### A table of change in volume per atom, density of states near the Fermi level and distance to the site's neighbours for point defects in crystals that contain aluminium

We calculated the change in volume per atom, density of states near the Fermi level and distance to the site's neighbours of 11 point defects in crystals that contain aluminium using PBEsol as implemented in Quantum ESPRESSO 7.5. The table below collects the values.

```
crystal	crystal structure	defect	change in volume (%)	DOS within 0.4 eV of the Fermi level (states/eV per atom)	mean distance to neighbours (Å)
Al3Ru2	I4/mmm	Pb-doped, cell of 25 atoms	3.079	0.31	2.8547
Ti4AlInC2	P-6m2	B-doped, cell of 32 atoms	0.953	0.40	2.1491
Hf3Nb2Al3	P6_3/mcm	12.5% Sc	0.924	0.77	2.7991
AlIr2Si2	P-3m1	8.33% Cu	0.255	0.18	2.5947
Al3Rh	Cu3Au type	Ga-doped, cell of 32 atoms	0.011	0.32	2.7231
Mn2AlB2	Cmmm	25% C	-0.101	0.63	1.6739
Al2InPN2	P3m1	C-doped, cell of 24 atoms	-0.104	0.09	1.9085
ZrAl3	Cu3Au type	Hf-doped, cell of 32 atoms	-0.136	0.43	2.8697
Al2NiRu	P4/mmm	25% Fe	-0.433	0.51	2.6886
Al6Ni5Rh	P4/mmm	16.7% Si	-1.240	0.36	2.3945
Hf5Al2C3	R-3m	20% Nb	-2.705	0.31	2.2112
```

Across these crystals, the change in volume per atom and the distance to the site's neighbours appeared to vary independently. No crystal in the table exceeded the change in volume per atom of Pb-doped Al3Ru2, which came to 3.079 %, and none fell below the −2.705 % of Hf5Al2C3 with 20% Nb.